# Table of gap between filled and empty levels, maximum atomic spin moment, change in volume per atom and distance to the site's neighbours for point defects in crystals that contain oxygen

Using r2SCAN+rVV10 in the unnamed code, we calculate the gap between filled and empty levels, maximum atomic spin moment, change in volume per atom and distance to the site's neighbours for each of 13 point defects in crystals that contain oxygen. The table shows the values.

| crystal | crystal structure | defect | gap between filled and empty levels (eV) | max. spin moment of an atom (μB) | change in volume (%) | mean distance to neighbours (Å) |
|---|---|---|---|---|---|---|
| LiNbO3 | R3c | 12.5% K | 0.00 | 0.8 | 3.6 | 2.49 |
| ZnAlGaO4 | Imma | Sb-doped, cell of 28 atoms | 0.20 | 0.1 | 5.2 | 2.19 |
| Cu2O | Pn-3m | Mo-doped, cell of 48 atoms | 0.29 | 2.3 | 1.3 | 2.09 |
| TiNiO3 | R-3 | 25% Fe | 0.32 | 3.5 | 0.8 | 2.08 |
| YGaO3 | P6_3cm | Cd-doped, cell of 30 atoms | 0.36 | 0.2 | 2.6 | 2.18 |
| ScInO3 | R3c | Pb-doped, cell of 40 atoms | 0.38 | 0.2 | 1.2 | 2.34 |
| Al2O3 | R-3c | Ni-doped, cell of 70 atoms | 0.45 | 2.0 | 0.4 | 1.98 |
| SrTiO3 | cubic perovskite | C-doped, cell of 40 atoms | 0.50 | 1.0 | 1.4 | 2.04 |
| GeO2 | P3_121 | Ni-doped, cell of 27 atoms | 0.53 | 2.1 | 0.0 | 1.79 |
| NiO2 | CdI2 type | Co-doped, cell of 54 atoms | 0.78 | 0.8 | 0.0 | 1.86 |
| LiLa2FeO6 | R-3 | Ru-doped, cell of 40 atoms | 0.82 | 2.5 | 2.0 | 1.93 |
| ScVO4 | I4_1/a | Mn-doped, cell of 24 atoms | 1.64 | 1.6 | -0.4 | 1.70 |
| HfO2 | P4_2/nmc | 12.5% W | 1.71 | 1.1 | -1.5 | 2.01 |

We see change in volume per atom and gap between filled and empty levels move in opposite directions in most rows: a crystal with a larger change in volume per atom usually has a smaller gap between filled and empty levels. The tendency does not hold for Ru-doped LiLa2FeO6 and TiNiO3 with 25% Fe. Although Ru-doped LiLa2FeO6 has the larger change in volume per atom of the two, 2.0 % against 0.8 %, its gap between filled and empty levels of 0.82 eV is larger than the 0.32 eV of TiNiO3 with 25% Fe. Of all entries, Sb-doped ZnAlGaO4 shows the largest change in volume per atom (5.2 %) and HfO2 with 12.5% W the smallest change in volume per atom (-1.5 %).